# Crystals of space group P6_3mc that contain carbon: transverse speed of sound and lattice parameter a

Calculated transverse speed of sound and lattice parameter a are given for 8 crystals of space group P6_3mc that contain carbon. The calculations used PET-OMat-S and were run in UPET 0.3.1.

| crystal | transverse speed of sound (km/s) | a (Å) |
|---|---|---|
| GePb3C2 | 1.53 | 3.94 |
| GeSn2C | 2.23 | 3.96 |
| VSbC2 | 2.59 | 3.36 |
| TaSiC2 | 3.24 | 3.19 |
| ZrSiC2 | 3.47 | 3.39 |
| ReBC | 3.65 | 2.83 |
| CrAlMoC | 4.08 | 2.96 |
| VSiC2 | 4.67 | 3.12 |

Of the crystals listed, VSiC2 has the highest transverse speed of sound, at 4.67 km/s, and GePb3C2 the lowest, at 1.53 km/s. In general, the transverse speed of sound is lower where the lattice parameter a is larger. The relation is a tendency, not a rule. A counterexample is VSiC2 against ReBC: its lattice parameter a is larger (3.12 Å against 2.83 Å), but its transverse speed of sound of 4.67 km/s is higher than the 3.65 km/s of ReBC. The 3 crystals that contain silicon have a mean transverse speed of sound of 3.79 km/s. For the others the mean is 2.82 km/s.